Crystals that contain nickel compared by maximum atomic spin moment, density of states near the Fermi level and degree of spin polarisation near the Fermi level

This table gives calculated maximum atomic spin moment, density of states near the Fermi level and degree of spin polarisation near the Fermi level of 7 crystals that contain nickel. The calculations were done with PBE in SIESTA 5.4.2. Before these calculations, the structures were relaxed with PBEsol. Unlike the other values, the mean atomic mass comes directly from the formula.

| crystal | structure | max. spin moment of an atom (μB) | DOS within 0.2 eV of the Fermi level (states/eV per atom) | degree of spin polarisation (%) | mean atomic mass (u) |
|---|---|---|---|---|---|
| MnFeNi6 | Fm-3m | 3.23 | 0.7 | 38.34 | 58 |
| FeNi6Pt | Fm-3m | 3.04 | 1.1 | 69.93 | 75 |
| FeCo4Ni3 | P-4m2 | 2.67 | 0.8 | 64.07 | 58 |
| Fe5CoNi4 | P2/m | 2.63 | 0.7 | 45.99 | 57 |
| CoNi2Pd2 | I4mm | 1.86 | 1.3 | 74.32 | 78 |
| CoNiCu | P3m1 | 1.63 | 1.0 | 67.86 | 60 |
| Ni5Pd | C2/m | 0.68 | 1.6 | 80.26 | 67 |

A higher density of states near the Fermi level tends to come with a higher degree of spin polarisation near the Fermi level. The 4 crystals that contain iron have a mean density of states near the Fermi level of 0.8 states/eV per atom, the others one of 1.3 states/eV per atom.